The table below lists the mean nearest-neighbour distance and formation energy of 16 crystals of four elements, all calculated with PBE in Quantum ESPRESSO 7.5.

| crystal | mean nearest-neighbour distance (Å) | formation energy (eV/atom) |
|---|---|---|
| ScGaBN3 (P3m1) | 1.79 | -0.60 |
| W2SiGeO8 (Pm) | 1.87 | -1.92 |
| ZrTiPb2O6 (R3m) | 2.06 | -2.39 |
| Fe3CoNi2Sn6 (Cmmm) | 2.63 | -0.08 |
| HfNbSiC (R3m) | 2.36 | -0.57 |
| Ti2Ni2SiGe (P2_1/m) | 2.42 | -0.76 |
| CdW2SnO8 (P2) | 1.93 | -1.83 |
| SrTi2SnO6 (Amm2) | 1.98 | -2.73 |
| KLiTi4O8 (F-43m) | 2.05 | -2.68 |
| NbVPC (R3m) | 2.22 | -0.62 |
| CdSn2Pb3Te6 (Amm2) | 3.14 | -0.34 |
| ZnNiRuSn (P4mm) | 2.66 | -0.06 |
| CaFeCoAs2 (I-4m2) | 2.48 | -0.54 |
| Zr2Ti3W3Si8 (Pmm2) | 2.62 | -0.32 |
| HfTaGaCo3 (P-6m2) | 2.53 | -0.33 |
| KLiTa2O6 (R32) | 2.09 | -2.62 |

CdSn2Pb3Te6 has the largest mean nearest-neighbour distance here, 3.14 Å, while ScGaBN3 has the smallest mean nearest-neighbour distance, 1.79 Å. On the whole, the formation energy goes up with the mean nearest-neighbour distance: where the mean nearest-neighbour distance is larger, the formation energy tends to be higher too. Not every pair fits. KLiTa2O6 has a mean nearest-neighbour distance of 2.09 Å and ScGaBN3 one of 1.79 Å, so the mean nearest-neighbour distance of KLiTa2O6 is larger, but the formation energy of KLiTa2O6 is lower: -2.62 eV/atom, compared with -0.60 eV/atom for ScGaBN3.